## Computed band gap, electron affinity and ionisation energy, films with (11-20) faces that contain sulfur

For 17 films with (11-20) faces that contain sulfur, band gap, electron affinity and ionisation energy were calculated with LDA, using GPAW 26.7.0. The results are collected below. The geometries come from a prior relaxation with PBE.

```json
[
  {"crystal": "PbSnS2(11-20)", "crystal structure": "R-3m", "film": "8.4 Å", "band gap (eV)": 1.034, "electron affinity (eV)": 3.776, "ionisation energy (eV)": 4.8},
  {"crystal": "SnPb2SeS2(11-20)", "crystal structure": "P3m1", "film": "4.3 Å", "band gap (eV)": 1.330, "electron affinity (eV)": 3.577, "ionisation energy (eV)": 4.9},
  {"crystal": "GeSnTeS(11-20)", "crystal structure": "R3m", "film": "8.3 Å", "band gap (eV)": 0.826, "electron affinity (eV)": 4.211, "ionisation energy (eV)": 5.0},
  {"crystal": "CdHgTeS(11-20)", "crystal structure": "–", "film": "8 Å, Te at the surface", "band gap (eV)": 0.668, "electron affinity (eV)": 4.371, "ionisation energy (eV)": 5.0},
  {"crystal": "Cd2TeS(11-20)", "crystal structure": "–", "film": "8 Å, Te at the surface", "band gap (eV)": 1.692, "electron affinity (eV)": 4.163, "ionisation energy (eV)": 5.9},
  {"crystal": "CdHgSeS(11-20)", "crystal structure": "R3m", "film": "8.6 Å", "band gap (eV)": 0.901, "electron affinity (eV)": 5.003, "ionisation energy (eV)": 5.9},
  {"crystal": "ZnHg2SeS2(11-20)", "crystal structure": "P3m1", "film": "8.3 Å", "band gap (eV)": 0.921, "electron affinity (eV)": 4.990, "ionisation energy (eV)": 5.9},
  {"crystal": "Mg3TeSeS(11-20)", "crystal structure": "P3m1", "film": "8.6 Å", "band gap (eV)": 2.142, "electron affinity (eV)": 3.775, "ionisation energy (eV)": 5.9},
  {"crystal": "CdHg2S3(11-20)", "crystal structure": "P3m1", "film": "8.5 Å", "band gap (eV)": 0.904, "electron affinity (eV)": 5.082, "ionisation energy (eV)": 6.0},
  {"crystal": "Cd2HgSeS2(11-20)", "crystal structure": "P3m1", "film": "4.3 Å", "band gap (eV)": 1.607, "electron affinity (eV)": 4.413, "ionisation energy (eV)": 6.0},
  {"crystal": "CdHgS2(11-20)", "crystal structure": "–", "film": "8 Å, S at the surface", "band gap (eV)": 1.042, "electron affinity (eV)": 5.019, "ionisation energy (eV)": 6.1},
  {"crystal": "Be3Se2S(11-20)", "crystal structure": "–", "film": "11 Å, S at the surface", "band gap (eV)": 4.260, "electron affinity (eV)": 1.839, "ionisation energy (eV)": 6.1},
  {"crystal": "Cd2SeS(11-20)", "crystal structure": "–", "film": "8 Å, Se at the surface", "band gap (eV)": 1.645, "electron affinity (eV)": 4.561, "ionisation energy (eV)": 6.2},
  {"crystal": "MgCdSeS(11-20)", "crystal structure": "P3m1", "film": "8.4 Å", "band gap (eV)": 1.958, "electron affinity (eV)": 4.324, "ionisation energy (eV)": 6.3},
  {"crystal": "MgZnSeS(11-20)", "crystal structure": "P3m1", "film": "8.1 Å", "band gap (eV)": 2.400, "electron affinity (eV)": 3.969, "ionisation energy (eV)": 6.4},
  {"crystal": "ZnS(11-20)", "crystal structure": "wurtzite", "film": "7.7 Å", "band gap (eV)": 2.455, "electron affinity (eV)": 3.987, "ionisation energy (eV)": 6.4},
  {"crystal": "CdZnS2(11-20)", "crystal structure": "P3m1", "film": "4.0 Å", "band gap (eV)": 2.492, "electron affinity (eV)": 4.017, "ionisation energy (eV)": 6.5}
]
```

The largest band gap belongs to Be3Se2S(11-20) with 4.260 eV, the smallest band gap to CdHgTeS(11-20) with 0.668 eV. A higher ionisation energy tends to come with a larger band gap. The trend does not always hold. CdHgS2(11-20) has a higher ionisation energy than Mg3TeSeS(11-20) (6.1 eV against 5.9 eV), yet its band gap is smaller: 1.042 eV compared with 2.142 eV. The 6 crystals that contain mercury have a mean band gap of 1.007 eV, the others one of 2.021 eV.